### Volume per atom and c-axis phonon-limited resistivity at 300 K for crystals that contain nickel

For 15 crystals that contain nickel, the volume per atom and c-axis phonon-limited resistivity at 300 K were calculated with PBEsol in the unnamed plane-wave code. The values are given below. It is not shown by these calculations that all of the crystals can be made. Some exist only on paper.

```
crystal,structure,volume per atom (Å³),c-axis phonon-limited resistivity at 300 K (μΩ cm)
Zr3Al3NiCu2,P-62m,16.0,38
NiS,NiAs type,12.7,28
Ni4Mo,I4/m,11.2,26
TaNi6Si4,P-6m2,11.7,25
LaNi2P2,I4/mmm,14.9,17
ZrNi3,P6_3/mmc,12.6,16
Al3NiPtIr,P4mm,13.1,15
Al2NiPt,P4/mmm,13.0,14
NiSn,NiAs type,16.8,12
Ni2Pd2SiGe,P4mm,12.8,11
AlNiAg,I4mm,13.6,9
Mg2Ni3P,R-3m,12.5,9
Al3CoNiRu,P3m1,12.1,8
CaNi2P2,I4/mmm,13.8,8
In2Ni3Cu,P-6m2,15.4,7
```

The c-axis phonon-limited resistivity at 300 K is of no clear help in judging the volume per atom for these crystals. The highest c-axis phonon-limited resistivity at 300 K in the table is found for Zr3Al3NiCu2 (38 μΩ cm), the lowest for In2Ni3Cu (7 μΩ cm).